Using SIESTA 5.4.2 at the optB88-vdW level, we calculated the mean nearest-neighbour distance and band gap of 7 films that contain zinc. The values are listed below.

| crystal | crystal structure | film | mean nearest-neighbour distance (Å) | band gap (eV) |
|---|---|---|---|---|
| ZnO(10-10) | wurtzite | 5.7 Å | 1.902 | 1.57 |
| Zn3NiO4(10-10) | – | 11 Å, Ni at the surface | 1.940 | 0.00 |
| MgZn3O4(10-10) | – | 11 Å, Mg at the surface | 1.954 | 1.38 |
| Zn3CdO4(10-10) | – | 11 Å, Cd at the surface | 2.003 | 0.51 |
| MgZnSe2(11-20) | – | 8 Å, Se at the surface | 2.489 | 2.46 |
| Mg2Zn2TeSe3(11-20) | – | 8 Å, Te at the surface | 2.517 | 2.39 |
| ZnCu(110) | CsCl type | 6.2 Å | 2.544 | 0.00 |

Compare Zn3NiO4(10-10) and MgZn3O4(10-10). Their mean nearest-neighbour distances are close, 1.940 Å and 1.954 Å, yet their band gaps are not: 0.00 eV for Zn3NiO4(10-10) against 1.38 eV for MgZn3O4(10-10). In this table there is no clear relation between the mean nearest-neighbour distance and the band gap. Averaged over the 3 crystals that contain magnesium, the band gap is 2.08 eV. The remaining crystals average 0.52 eV.